## Values of band gap, formation energy and effective hole mass for crystals of space group R-3m

This table gives calculated band gap, formation energy and effective hole mass for 8 crystals of space group R-3m. The calculations used r2SCAN and were run in VASP.

```
crystal    band gap (eV)  formation energy (eV/atom)  hole mass (mₑ)
Na3Ag3As2           0.54                     −0.3560           0.290
ZrHf3O8             4.07                     −3.8206           0.713
NaAg7O4             0.85                     −0.3352           0.625
In3BN4              0.58                      0.5572           0.574
K2LiLuCl6           5.74                     −2.3444           1.619
RbPt2S3             1.44                     −0.8279           1.239
LiAg7O4             0.67                     −0.3896           0.542
NaAsF4              4.29                     −2.3157           3.415
```

As a rule, though with some exceptions, the band gap is larger for crystals whose effective hole mass is larger. Compared with LiAg7O4, In3BN4 has a larger effective hole mass (0.574 mₑ versus 0.542 mₑ) but a smaller band gap (0.58 eV versus 0.67 eV), contrary to the general pattern.